This table lists the change in volume per atom, density of states near the Fermi level and distance to the site's neighbours of 12 point defects in crystals that contain indium. All values were calculated with PBEsol in GPAW.

\begin{tabular}{lrrrrr}
\hline
crystal & crystal structure & defect & change in volume (\%) & DOS within 0.4 eV of the Fermi level (states/eV per atom) & mean distance to neighbours (Å) \\
\hline
V2InC & P6\_3/mmc & 12.5\% Cl, +1.5\% biaxial strain in the (0001) plane & 1.02 & 0.7 & 2.203 \\
Al3InNi4 & Im-3m & Sn-doped, cell of 32 atoms & 0.04 & 0.4 & 2.524 \\
ScInCu2 & Heusler & Mn-doped, cell of 32 atoms & 0.46 & 0.4 & 2.765 \\
InSb & I-4m2 & 25\% Hg, −1\% biaxial strain in the (001) plane & -0.92 & 0.4 & 3.022 \\
InAu5Sn6 & C2/m & 16.7\% Pb & 1.57 & 0.4 & 2.939 \\
GaIn2Te2Se & P3m1 & 25\% Pb & 2.54 & 0.4 & 3.196 \\
LuInAu2 & Heusler & Al-doped, cell of 32 atoms & -0.74 & 0.4 & 2.796 \\
BaAl2In2 & Imm2 & 25\% Si & -0.70 & 0.3 & 2.770 \\
InB3P4 & P-4m2 & 12.5\% Se & 2.37 & 0.2 & 2.163 \\
InBP2 & R3m & S-doped, cell of 28 atoms & -1.19 & 0.2 & 1.899 \\
CaIn2 & P6\_3/mmc & 25\% Ga, −2.4\% biaxial strain in the (0001) plane & -2.32 & 0.2 & 2.954 \\
InBi & zinc blende & Pb-doped, cell of 32 atoms & 1.08 & 0.1 & 3.017 \\
\hline
\end{tabular}

Knowing the density of states near the Fermi level of a crystal in this table tells you little about its change in volume per atom. GaIn2Te2Se with 25% Pb has the largest change in volume per atom in the table, at 2.54 %. The smallest change in volume per atom belongs to CaIn2 with 25% Ga, at -2.32 %.